Films that contain tin: surface energy, mean nearest-neighbour distance and work function

For 6 films that contain tin, surface energy, mean nearest-neighbour distance and work function were calculated with r2SCAN+SOC, using the unnamed plane-wave code. The results are collected below.

```
crystal         crystal structure    film  surface energy (J/m²)  mean nearest-neighbour distance (Å)  work function (eV)
Cu2SnTe3(010)                Imm2  12.9 Å                  0.299                                2.575               4.519
Cu3Sn(001)                   Pmmn   9.6 Å                  0.871                                2.571               4.439
TaSn2(101)                 I4/mcm  10.8 Å                  1.060                                2.816               4.362
Mg2PtSn(11-20)           P6_3/mmc  11.5 Å                  0.891                                2.684               4.180
RuSn2(100)                 I4/mcm   6.4 Å                  0.924                                2.647               4.064
Ti3Sn(10-11)             P6_3/mmc   6.9 Å                  1.979                                2.707               3.487
```

At 4.519 eV, the work function of Cu2SnTe3(010) is the largest in the table. At 3.487 eV, that of Ti3Sn(10-11) is the smallest. Crystals with larger work functions mostly have lower surface energies. TaSn2(101) and Mg2PtSn(11-20) go against this. TaSn2(101) has the larger work function (4.362 eV against 4.180 eV), yet its surface energy, 1.060 J/m², is higher than that of Mg2PtSn(11-20), 0.891 J/m².